### Table: change in volume per atom and density of states near the Fermi level for point defects in crystals that contain zirconium

The table below lists the change in volume per atom and density of states near the Fermi level of 7 point defects in crystals that contain zirconium, all calculated with rev-vdW-DF2 in CP2K.

| crystal | crystal structure | defect | change in volume (%) | DOS within 0.4 eV of the Fermi level (states/eV per atom) |
|---|---|---|---|---|
| ZrTi3NbN5 | I4mm | 10% S | 11.2 | 0.4 |
| ZrHfBr3Cl3 | P31m | 16.7% Se | 1.6 | 0.1 |
| ZrSi2 | Cmcm | Y-doped, cell of 30 atoms | 1.5 | 0.2 |
| ZrTiPt2Te8 | P2/m | 6.25% Bi | 0.4 | 0.5 |
| ZrHfTa2Si4 | Pmm2 | 25% Nb, +2% biaxial strain in the (001) plane | 0.0 | 0.5 |
| ZrHfV4 | F-43m | W-doped, cell of 24 atoms | -1.6 | 1.7 |
| ZrTiAl2Sb2 | F222 | 25% As | -3.6 | 0.5 |

The largest change in volume per atom belongs to ZrTi3NbN5 with 10% S, with 11.2 %, and the smallest change in volume per atom to ZrTiAl2Sb2 with 25% As, with -3.6 %. Where the density of states near the Fermi level is higher, the change in volume per atom is usually smaller. Take ZrTi3NbN5 with 10% S (density of states near the Fermi level 0.4 states/eV per atom, change in volume per atom 11.2 %) and ZrHfBr3Cl3 with 16.7% Se (density of states near the Fermi level 0.1 states/eV per atom, change in volume per atom 1.6 %). The first has the higher density of states near the Fermi level, but its change in volume per atom is larger, which goes against the trend.